Data set of maximum atomic spin moment and maximum gap near the Fermi level for point defects in crystals that contain sulfur

The maximum atomic spin moment and maximum gap near the Fermi level given here for 6 point defects in crystals that contain sulfur were obtained by calculation, using BEEF-vdW as implemented in VASP. Structural relaxation was done beforehand with r2SCAN, and the values here were calculated on those structures.

| crystal | crystal structure | defect | max. spin moment of an atom (μB) | max. gap near the Fermi level (eV) |
|---|---|---|---|---|
| ZnCu2SiS4 | Pmn2_1 | Sb-doped, cell of 32 atoms | 0.137 | 1.113 |
| Ga2S3 | Cc | Hg-doped, cell of 40 atoms | 0.279 | 1.792 |
| Ga2TeS2 | I4_1md | As-doped, cell of 30 atoms | 0.372 | 1.297 |
| ZnS | P6_3mc | Re-doped, cell of 48 atoms | 0.559 | 0.943 |
| CaB2S4 | Cccm | Sc-doped, cell of 42 atoms | 0.633 | 1.902 |
| CdS | wurtzite | Fe-doped, cell of 36 atoms | 3.321 | 1.006 |

There is no clear connection between the maximum atomic spin moment and the maximum gap near the Fermi level among these crystals. Sc-doped CaB2S4 has the largest maximum gap near the Fermi level in this set, 1.902 eV, while Re-doped ZnS has the smallest, 0.943 eV.